Crystals of space group Pmma that contain tin compared by lattice parameter a and formation energy

Below are the lattice parameter a and formation energy of 9 crystals of space group Pmma that contain tin. Each value was computed with PBEsol in VASP.

| crystal | a (Å) | formation energy (eV/atom) |
|---|---|---|
| ZnCdSnO4 | 6.168 | -1.492 |
| AgAuSn2 | 5.536 | -0.112 |
| AgAu3Sn4 | 5.531 | -0.159 |
| Ag3AuSn4 | 5.519 | -0.062 |
| NiAu3Sn4 | 5.473 | -0.220 |
| CuAu3Sn4 | 5.445 | -0.159 |
| Ni3AuSn4 | 5.205 | -0.273 |
| GeSn | 4.301 | 0.061 |
| HfSnO4 | 3.995 | -2.492 |

In this set of crystals, formation energy and lattice parameter a appear to be unrelated.